The table below gives the Young's modulus, volume per atom, elastic constant C44 and minimum optical phonon frequency of 10 crystals that contain lanthanum, calculated with SevenNet-l3i5+D3(BJ) in SevenNet 0.13.0.

```
crystal	Young's modulus (GPa)	volume per atom (Å³)	C44 (GPa)	min. optical phonon at Γ (cm⁻¹)
LaScF6 (P-3m1)	87.28	14.82	21	-136
LaAl2BiO6 (P4/mmm)	290.84	10.80	143	-122
LaLuAl2O6 (P4/mmm)	292.66	10.30	133	-110
La2ScAlO6 (P4/mmm)	203.83	12.06	54	-101
NaLaSn2O6 (P4/mmm)	198.97	13.37	62	-49
LaBiTe2O (P4/nmm)	47.76	28.26	9	17
La5AlO9 (R3)	52.70	15.67	23	42
La2ScAlO6 (R-3)	196.12	12.08	65	46
Na2La2Si3O10 (I4/mmm)	164.12	10.65	59	76
LaScFeBiO6 (R3)	141.26	12.89	60	90
```

The volume per atom and the Young's modulus tend to move in opposite directions: crystals with a larger volume per atom mostly show a lower Young's modulus. For La2ScAlO6 (P4/mmm) and Na2La2Si3O10 the tendency is reversed. The volume per atom is 12.06 Å³ for La2ScAlO6 (P4/mmm) and 10.65 Å³ for Na2La2Si3O10, while the Young's modulus is 203.83 GPa and 164.12 GPa, so that the Young's modulus of La2ScAlO6 (P4/mmm) is higher despite its larger volume per atom. In the table of phonon frequencies, a negative value should be read as an imaginary frequency. It indicates that the structure is not stable in this form.